The table lists the longitudinal speed of sound and Poisson's ratio of 8 crystals that contain selenium, calculated at the PET-OMat-S level with UPET. The mean atomic mass is fixed by the chemical formula and therefore does not depend on the calculations.

| crystal | structure | longitudinal speed of sound (km/s) | mean atomic mass (u) | Poisson's ratio |
|---|---|---|---|---|
| ZnHgTeSe | R3m | 3.1 | 118 | 0.321 |
| Ba2Sr2TeSe3 | P4mm | 3.7 | 102 | 0.244 |
| NaAgSe | Pnma | 3.4 | 70 | 0.318 |
| Mg3Te2Se | Immm | 4.5 | 68 | 0.225 |
| Zn4BeSe5 | I-4m2 | 4.5 | 67 | 0.281 |
| Ni3SeS | R3 | 5.2 | 57 | 0.325 |
| ZnBe3Se2S2 | R3m | 6.1 | 39 | 0.232 |
| Li2SeS | P6_3mc | 4.4 | 31 | 0.297 |

Of all entries, ZnBe3Se2S2 shows the highest longitudinal speed of sound, 6.1 km/s, whereas the longitudinal speed of sound of ZnHgTeSe, 3.1 km/s, is the lowest. The mean atomic mass generally runs counter to the longitudinal speed of sound, being lower in crystals whose longitudinal speed of sound is higher. A counterexample is given by Ni3SeS and Li2SeS. With a longitudinal speed of sound of 5.2 km/s, Ni3SeS exceeds Li2SeS (4.4 km/s) in this respect, but its mean atomic mass, 57 u, is higher than the 31 u found for Li2SeS. The 3 crystals that contain sulfur have a mean longitudinal speed of sound of 5.2 km/s, compared with 3.8 km/s for the remaining entries.